Using VASP with PBE, I obtained band gap and mean nearest-neighbour distance for 10 crystals of space group P4/mbm. These are listed in the table.

| crystal | band gap (eV) | mean nearest-neighbour distance (Å) |
|---|---|---|
| KSrCl3 | 4.7 | 2.968 |
| KSrBr3 | 4.0 | 3.129 |
| LiTaO3 | 2.4 | 2.067 |
| Sr2TiSnO6 | 2.0 | 2.128 |
| Sr2ZrTiO6 | 2.0 | 2.137 |
| TaAgO3 | 1.7 | 2.118 |
| Sr2TiRuO6 | 0.0 | 2.102 |
| Sc2Au2Sn | 0.0 | 2.856 |
| La3Si2 | 0.0 | 2.908 |
| Ta3Ga2 | 0.0 | 2.577 |

In this table, knowing the band gap of a crystal tells me little about its mean nearest-neighbour distance. Among the entries, 5 crystals contain strontium. Their mean band gap comes to 2.5 eV, while the remaining crystals give 0.8 eV.